Table of calculated band gaps: crystals of space group R3m

The table reports band gaps for 11 crystals of space group R3m. These values were not measured but calculated, with r2SCAN in GPAW 26.7.0. The geometries used here had been obtained beforehand by relaxation with PBEsol. The column of mean atomic masses is given by the formula of each crystal rather than by the calculations.

| crystal | band gap (eV) | mean atomic mass (u) |
|---|---|---|
| ZnGeAs2 | 0.000 | 71.96 |
| TiCrSiC | 0.000 | 34.99 |
| WSiC2 | 0.000 | 58.99 |
| AgAuCl2 | 0.387 | 93.94 |
| In2AsP | 0.514 | 83.88 |
| K2Li2AsBr | 0.648 | 41.15 |
| Mg2BiCl | 0.669 | 73.26 |
| Mg2PCl | 0.684 | 28.76 |
| Al2SbP | 0.811 | 51.67 |
| AlGaAsP | 1.691 | 50.65 |
| Ba3TaNbO8 | 5.270 | 62.60 |

When the crystals are compared by band gap, no consistent pattern in the mean atomic mass emerges. Calculations of this kind do not show whether all of these crystals can be made, and some of them exist only on paper.